Below are the change in volume per atom and maximum gap near the Fermi level for 12 point defects in crystals that contain oxygen. I computed every value with r2SCAN in GPAW.

```
crystal     crystal structure                      defect  change in volume (%)  max. gap near the Fermi level (eV)
LiTaO3                    R-3                       25% W                -0.839                                3.64
Rh2O3                    R-3c                     16.7% N                -0.806                                0.61
Na2MoO4                spinel   W-doped, cell of 28 atoms                 0.254                                4.90
ZrO2                 P4_2/nmc                      25% Ag                 0.377                                2.41
KLaTi2O6               P4/mmm                     16.7% N                 1.884                                0.91
BaSrZr2O6                Imm2                     16.7% F                 2.298                                4.13
GeO2                   rutile                     6.25% F                 3.643                                1.72
MgZnIn4O8               F-43m                     12.5% F                 4.012                                1.70
Ba3HfTi2O9               Pmm2  Cl-doped, cell of 30 atoms                 6.314                                2.71
Ba2LaNbO6                C2/m                    16.7% Cl                11.286                                3.11
Ta2O5                    C2/m                      25% Sn                13.221                                2.54
SrCu2O2              I4_1/amd                      25% Cd                14.891                                0.53
```

I get the smallest change in volume per atom for LiTaO3 with 25% W (-0.839 %) and the largest change in volume per atom for SrCu2O2 with 25% Cd (14.891 %). The maximum gap near the Fermi level does not follow the change in volume per atom in any obvious way here.